For 6 crystals of two elements, the Fermi velocities were computed with RPBE, using GPAW 26.7.0. The results are given in the table. We took the structures as relaxed with rev-vdW-DF2 and did not relax them again. Keep in mind that the mean atomic mass is taken from the formula and is not an outcome of the calculations.

| crystal | structure | mean Fermi velocity (×10⁵ m/s) | mean atomic mass (u) |
|---|---|---|---|
| SnSe | NiAs type | 6.01 | 99 |
| CrTe2 | P-3m1 | 5.44 | 102 |
| NbTe2 | R3m | 2.55 | 116 |
| FeBr2 | CdI2 type | 1.45 | 72 |
| TiTe2 | R3m | 2.54 | 101 |
| ReTe2 | R3m | 2.55 | 147 |

For this set of crystals, the Fermi velocity does not follow the mean atomic mass in any obvious way. Compare CrTe2 and TiTe2. Their mean atomic masses are almost equal, 102 u and 101 u, while the Fermi velocity is 5.44 ×10⁵ m/s for CrTe2 and 2.54 ×10⁵ m/s for TiTe2.